Results for point defects in crystals that contain molybdenum: outward shift of the neighbours and defect formation energy

For 12 point defects in crystals that contain molybdenum, the table gives the outward shift of the neighbours and defect formation energy calculated with PET-OMat-S in UPET 0.3.1.

| crystal | crystal structure | defect | mean outward shift of neighbours (Å) | defect formation energy (eV) |
|---|---|---|---|---|
| ZrHf2MoPb2 | Immm | Zr vacancy, cell of 35 atoms | −0.083 | 2.07 |
| TaNbAl12Mo2 | Pmmm | Al vacancy (site 2 of 6), cell of 31 atoms | −0.038 | 1.53 |
| MgAlMo4 | C2/m | Mo-on-Mg antisite, cell of 36 atoms | −0.036 | −0.58 |
| Al10WMo | P312 | Al vacancy (site 5 of 5), cell of 35 atoms | −0.029 | 1.55 |
| NbMoN2 | P-6m2 | Mo-on-Nb antisite, cell of 36 atoms | −0.026 | 1.37 |
| WMo2Se6 | – | Mo vacancy (site 1 of 2), sheet, cell of 26 atoms | −0.021 | 4.70 |
| TaNb2Al12Mo | Pmmm | Mo-on-Nb antisite, cell of 32 atoms | −0.010 | 0.52 |
| GaMo2C | P6_3/mmc | Mo-on-Ga antisite, cell of 32 atoms | 0.007 | 1.25 |
| NbMo3CN3 | P3m1 | N vacancy (site 1 of 3), cell of 31 atoms | 0.016 | 1.49 |
| RuMo | WC type | Mo-on-Ru antisite, +1.2% biaxial strain in the (0001) plane, cell of 36 atoms | 0.025 | 0.82 |
| TaW2MoN4 | P3m1 | Mo vacancy, cell of 31 atoms | 0.033 | 1.38 |
| W2MoSi6 | Fmmm | Si-on-W antisite, cell of 27 atoms | 0.039 | 4.36 |

- The highest defect formation energy in the table belongs to the Mo vacancy in WMo2Se6 (4.70 eV), the lowest to the Mo-on-Mg antisite in MgAlMo4 (−0.58 eV).
- For this set of crystals, defect formation energy and outward shift of the neighbours vary without any clear connection.
- Defect formation energy averages 3.00 eV among the 4 crystals that contain tungsten and 1.06 eV among the others.
- A similar defect formation energy does not imply a similar outward shift of the neighbours: the Mo-on-Nb antisite in NbMoN2 and the Mo vacancy in TaW2MoN4 have 1.37 eV and 1.38 eV, but −0.026 Å and 0.033 Å.

All defects are taken as neutral, with energies referred to atoms exchanged with the pure elements.